A table of crystals of space group R-3 and their density, elastic constant C11 and elastic constant C44

For a first look at crystals of space group R-3, the table shows the density, elastic constant C11 and elastic constant C44 of 8 of them, as calculated with EAM in LAMMPS.

```
crystal   density (g/cm³)  C11 (GPa)  C44 (GPa)
TiTa6                15.0     268.99       54.4
TaAl10Cu              4.3     132.17       17.3
ZrTiTa12             15.0     271.88       55.7
Ta3Ni4               13.9     289.86       69.7
W6Mo                 17.9     507.77      154.4
WMo6                 11.5     444.55      136.8
Al6Ag                 3.8     125.61       24.4
Ag6Au                11.8     160.05       27.5
```

Crystals with a higher elastic constant C44 mostly have a higher elastic constant C11 as well. Al6Ag and TaAl10Cu go against this. With 24.4 GPa, Al6Ag has the higher elastic constant C44 (for TaAl10Cu it is 17.3 GPa), but the elastic constant C11 of Al6Ag, 125.61 GPa, is lower than that of TaAl10Cu, 132.17 GPa.